Calculated with r2SCAN+D4 in VASP 6.6.1, the density, mean nearest-neighbour distance and band gap of 13 crystals that contain silicon are collected in the table below. No calculation is involved in the mean atomic mass, which is taken from the formula.

```
crystal,structure,mean atomic mass (u),density (g/cm³),mean nearest-neighbour distance (Å),band gap (eV)
Mg2Si,antifluorite,25.6,2.030,2.7313,0.433
MgSiSb2,Pna2_1,74.0,4.090,2.6284,0.991
MgZnSi,half-Heusler,39.3,3.564,2.6118,0.000
SiTe2,Ibam,94.4,4.454,2.5239,0.461
SiSeS,P2/m,46.4,3.838,2.3577,0.865
Si2Te3S,Cm,78.5,3.890,2.3345,0.965
SiS2,CdI2 type,30.7,2.795,2.3009,1.739
SiTeS,Ima2,62.6,3.369,2.2656,1.344
Si2TeS3,Cm,46.7,2.756,2.1961,2.197
SiS2,P3_221,30.7,2.410,2.1341,2.813
SiS2,Ibam,30.7,2.085,2.1293,3.169
SiO2,I4_1/amd,20.0,3.916,1.7580,7.267
SiO2,P6_222,20.0,2.439,1.6077,6.295
```

The largest mean nearest-neighbour distance in the table belongs to Mg2Si (2.7313 Å), the smallest to SiO2 (P6_222) (1.6077 Å). In most cases, the crystals whose mean nearest-neighbour distance is larger have a smaller band gap. MgSiSb2 and SiTe2 go against this tendency. The mean nearest-neighbour distance of MgSiSb2 is larger (2.6284 Å against 2.5239 Å), but its band gap is larger (0.991 eV against 0.461 eV).